The following table holds calculated mean nearest-neighbour distance, surface energy and work function for 13 films that contain germanium. The calculations used PBEsol and were run in the unnamed code.

| crystal | crystal structure | film | mean nearest-neighbour distance (Å) | surface energy (J/m²) | work function (eV) |
|---|---|---|---|---|---|
| SrAlGe(11-20) | P-6m2 | 10.7 Å | 2.761 | 0.914 | 3.79 |
| Hf3Ge2(100) | P4/mbm | 3.5 Å | 2.734 | 2.402 | 3.96 |
| Mg2Ge(311) | antifluorite | 13.4 Å | 2.664 | 1.220 | 3.86 |
| YGe3(001) | Cmcm | 5.8 Å | 2.610 | 1.174 | 4.04 |
| WMoSi3Ge(010) | Amm2 | 9.1 Å | 2.532 | 2.325 | 4.38 |
| RhGe(001) | P2_13 | 7.3 Å | 2.473 | 1.353 | 4.63 |
| Si3Ge6SnPb2(10-10) | P31m | 6.2 Å | 2.456 | 0.565 | 4.07 |
| NiPdGe2(100) | Pmn2_1 | 5.3 Å | 2.353 | 1.409 | 4.43 |
| HfCo4Ge6(001) | I-42m | 12.8 Å | 2.337 | 1.433 | 4.98 |
| Ni6Ge2P(10-10) | P-62m | 15.9 Å | 2.269 | 1.861 | 4.86 |
| Si4GeC(11-20) | P3m1 | 5.4 Å | 2.118 | 0.807 | 4.64 |
| Si2GeSnC2(100) | I-4m2 | 6.9 Å | 2.008 | 1.331 | 4.61 |
| GeN2(110) | Pa-3 | 9.9 Å | 1.583 | 2.472 | 5.01 |

Of the crystals in the table, SrAlGe(11-20) has the largest mean nearest-neighbour distance, 2.761 Å, and GeN2(110) the smallest mean nearest-neighbour distance, 1.583 Å. On the whole, a larger mean nearest-neighbour distance goes with a smaller work function. Compare HfCo4Ge6(001) and Si2GeSnC2(100): the first has the larger mean nearest-neighbour distance, 2.337 Å against 2.008 Å, but its work function is larger, 4.98 eV against 4.61 eV.